## Table of work function and density of states near the Fermi level for films with (100) faces

Calculations with rev-vdW-DF2, performed in CP2K 2026.2, yield the work function and density of states near the Fermi level of the 10 films with (100) faces listed below. The crystal structures had previously been relaxed with r2SCAN.

| crystal | crystal structure | film | work function (eV) | DOS within 0.2 eV of the Fermi level (states/eV per atom) |
|---|---|---|---|---|
| ZrHf5N6(100) | C2/m | 20.3 Å | 2.594 | 0.31 |
| GaRu3(100) | I4/mmm | 7.4 Å | 5.100 | 1.43 |
| Al4CuRu(100) | I422 | 5.9 Å | 4.317 | 0.63 |
| Ag2Mo3(100) | C2/m | 6.8 Å | 4.700 | 1.11 |
| BaMgSi(100) | P4/nmm | 6.9 Å | 3.313 | 0.42 |
| Rh2Ru5(100) | C2/m | 4.4 Å | 5.020 | 1.56 |
| Hf2SiC(100) | Imm2 | 9.3 Å | 4.102 | 0.73 |
| LaPd2Sb2(100) | P4/nmm | 9.3 Å | 4.254 | 0.55 |
| Cu2Pt(100) | I4/mmm | 6.9 Å | 4.907 | 0.51 |
| AgAu2Pt3(100) | C2 | 7.0 Å | 5.840 | 0.86 |

Crystals with a higher density of states near the Fermi level tend to have a larger work function as well. Of Hf2SiC(100) and Cu2Pt(100), it is Hf2SiC(100) that has the higher density of states near the Fermi level (0.73 states/eV per atom, against 0.51 states/eV per atom for Cu2Pt(100)). Its work function, however, is smaller: 4.102 eV against 4.907 eV.

The tendency is also violated by Rh2Ru5(100) relative to AgAu2Pt3(100). With 1.56 states/eV per atom, the density of states near the Fermi level of Rh2Ru5(100) is higher than the 0.86 states/eV per atom of AgAu2Pt3(100), whereas the work function of Rh2Ru5(100) is smaller, at 5.020 eV against 5.840 eV. With respect to the work function, the extremes are AgAu2Pt3(100) at 5.840 eV and ZrHf5N6(100) at 2.594 eV.